Below you'll find 8 crystals that contain rhenium with their volume per atom and density. These are calculated values. The method was PBE, run in VASP. The mean atomic mass column comes straight from the formula, not from any calculation.

```
crystal         structure  volume per atom (Å³)  density (g/cm³)  mean atomic mass (u)
ReB3               P4/mmm                  8.48             10.7                    55
InReS4              F-43m                 17.34              6.9                    72
Sc3Re               Fm-3m                 19.68              6.8                    80
ReB                P4/mmm                 11.75             13.9                    99
CdRe2         cubic Laves                 17.43             15.4                   162
NbPdRe3  cubic perovskite                 19.69             12.8                   152
SrRe3               P-62m                 18.75             14.3                   162
InReSe4             F-43m                 23.09              7.4                   103
```

CdRe2 comes out with the highest density, 15.4 g/cm³. At the other end is Sc3Re, with 6.8 g/cm³. Crystals with a higher density mostly have a higher mean atomic mass as well. It is a tendency, not a strict rule. ReB3 is one case that doesn't fit. Its density of 10.7 g/cm³ is higher than the 6.8 g/cm³ of Sc3Re. Its mean atomic mass of 55 u is lower than the 80 u of Sc3Re. Why is Sc3Re less dense than ReB3, although its atoms are heavier? The volume per atom explains it fully. For Sc3Re it is 19.68 Å³, and for ReB3 it is 8.48 Å³. Density is mean atomic mass over volume per atom, so the larger volume more than offsets the larger mass.